### Crystals that contain niobium: density and volume per atom

For 18 crystals that contain niobium, density and volume per atom were calculated with PBEsol, using VASP. The table gives the results. Mean atomic masses come from the formulas, not from the calculations.

```
crystal        structure  mean atomic mass (u)  density (g/cm³)  volume per atom (Å³)
Nb2N               P-3m1                    67              8.2                 13.42
K8Ta5Nb3O24           Cm                    47              6.1                 12.72
TaNbO6            P4/mmm                    46              5.1                 15.07
NbHg2Sb3            Cmmm                   143              9.1                 26.00
NbP          zinc blende                    62              4.9                 21.13
NbSb2               C2/m                   112              8.4                 22.16
NbH2              P6/mmm                    32              7.1                  7.38
NbReSi             P-62m                   102             11.6                 14.67
NbSi2             P6_422                    50              5.7                 14.38
NbP              WC type                    62              6.6                 15.57
Nb2GeSb4              P1                   106              7.5                 23.44
NbH2           CdI2 type                    32              4.6                 11.44
NbB2              P6/mmm                    38              7.0                  9.09
NbC            rock salt                    52              7.9                 11.00
NbTe2          CdI2 type                   116              7.5                 25.57
K8Ta5Nb3O24           P1                    47              6.1                 12.72
NbHg2Sb3            P2_1                   143              9.9                 24.06
NbH               I4/mmm                    47              7.9                  9.85
```

- Sorting by mean atomic mass brings out a trend. A higher mean atomic mass generally means a larger volume per atom.
- NbC and TaNbO6 go against this. NbC has the higher mean atomic mass (52 u against 46 u), yet its volume per atom is smaller: 11.00 Å³ against 15.07 Å³.
- Also against the tendency: NbReSi has a higher mean atomic mass than NbP (zinc blende) (102 u and 62 u), while its volume per atom is smaller (14.67 Å³ and 21.13 Å³).